Below are the outward shift of the neighbours and maximum atomic spin moment of 11 point defects in crystals that contain silicon, obtained from PBE calculations in the unnamed code.

```json
[
  {"crystal": "Hf2SiSnO8", "crystal structure": "I-4m2", "defect": "Hf vacancy (4-fold site), cell of 47 atoms", "mean outward shift of neighbours (Å)": -0.126, "max. spin moment of an atom (μB)": 0.348},
  {"crystal": "YTiSi", "crystal structure": "P4/nmm", "defect": "Ti vacancy, cell of 23 atoms", "mean outward shift of neighbours (Å)": -0.020, "max. spin moment of an atom (μB)": 0.357},
  {"crystal": "Si3N4", "crystal structure": "I-43d", "defect": "Si vacancy, cell of 27 atoms", "mean outward shift of neighbours (Å)": 0.136, "max. spin moment of an atom (μB)": 0.415},
  {"crystal": "SnSiO4", "crystal structure": "P-42_1m", "defect": "Si vacancy, cell of 23 atoms", "mean outward shift of neighbours (Å)": 0.148, "max. spin moment of an atom (μB)": 0.494},
  {"crystal": "V3Co2NiSi3", "crystal structure": "P3m1", "defect": "Si vacancy (next to 4 Co), cell of 35 atoms", "mean outward shift of neighbours (Å)": -0.185, "max. spin moment of an atom (μB)": 0.600},
  {"crystal": "SiGe2Sn3N8", "crystal structure": "Pm", "defect": "Sn vacancy (site 1 of 3), cell of 27 atoms", "mean outward shift of neighbours (Å)": 0.102, "max. spin moment of an atom (μB)": 0.616},
  {"crystal": "Si3Ge2SnN8", "crystal structure": "Pm", "defect": "Ge vacancy (site 1 of 2), cell of 27 atoms", "mean outward shift of neighbours (Å)": -0.080, "max. spin moment of an atom (μB)": 0.673},
  {"crystal": "Si3Ge3N8", "crystal structure": "Pm", "defect": "Ge vacancy (site 2 of 3), cell of 41 atoms", "mean outward shift of neighbours (Å)": 0.044, "max. spin moment of an atom (μB)": 0.693},
  {"crystal": "SiO2", "crystal structure": "P6_322", "defect": "Si vacancy, cell of 35 atoms", "mean outward shift of neighbours (Å)": -0.001, "max. spin moment of an atom (μB)": 0.719},
  {"crystal": "VSi3C4", "crystal structure": "P3m1", "defect": "C vacancy (site 2 of 4), cell of 31 atoms", "mean outward shift of neighbours (Å)": -0.090, "max. spin moment of an atom (μB)": 1.064},
  {"crystal": "GdPdRuSi2", "crystal structure": "I-4m2", "defect": "Pd-on-Si antisite, cell of 25 atoms", "mean outward shift of neighbours (Å)": 0.087, "max. spin moment of an atom (μB)": 6.969}
]
```

The smallest outward shift of the neighbours, -0.185 Å, belongs to the Si vacancy in V3Co2NiSi3, and the largest, 0.148 Å, to the Si vacancy in SnSiO4. Ranked by outward shift of the neighbours, the crystals show no orderly sequence in maximum atomic spin moment.